### Exercise: surface energy and mean nearest-neighbour distance of films with (110) faces

Each row of the table is one of 13 films with (110) faces. The columns give surface energy and mean nearest-neighbour distance, calculated with SevenNet-l3i5 and the program SevenNet.

| crystal | crystal structure | film | surface energy (J/m²) | mean nearest-neighbour distance (Å) |
|---|---|---|---|---|
| TaMnAlIr(110) | F-43m | 4.3 Å | 1.9 | 2.484 |
| TiVC2(110) | P4/mmm | 8.4 Å | 1.6 | 2.047 |
| Ni3Pd2(110) | I4/mmm | 7.6 Å | 1.7 | 2.536 |
| CdSe(110) | zinc blende | 4.4 Å | 0.2 | 2.595 |
| AuSn4(110) | Ccce | 8.7 Å | 0.2 | 2.852 |
| HgSe(110) | zinc blende | 6.6 Å | 0.1 | 2.662 |
| WSiGe(110) | I4mm | 9.3 Å | 1.6 | 2.572 |
| CrB4(110) | Immm | 7.3 Å | 2.4 | 1.769 |
| Al2CoRu(110) | P4/mmm | 6.2 Å | 2.1 | 2.454 |
| TiAlCoCu(110) | Pmm2 | 4.4 Å | 1.5 | 2.375 |
| ScCu(110) | CsCl type | 4.6 Å | 0.9 | 2.620 |
| TiMoN(110) | Imma | 5.9 Å | 2.2 | 2.000 |
| TaC(110) | zinc blende | 6.8 Å | 1.8 | 2.037 |

For CrB4(110) the surface energy is 2.4 J/m², the highest value in the table. For HgSe(110) it is 0.1 J/m², the lowest value. The mean nearest-neighbour distance and the surface energy are roughly opposed here. A larger mean nearest-neighbour distance generally comes with a lower surface energy. An example against the trend is TaMnAlIr(110) compared with TiVC2(110). With 2.484 Å against 2.047 Å, TaMnAlIr(110) has the larger mean nearest-neighbour distance. Its surface energy, however, is higher: 1.9 J/m² against 1.6 J/m².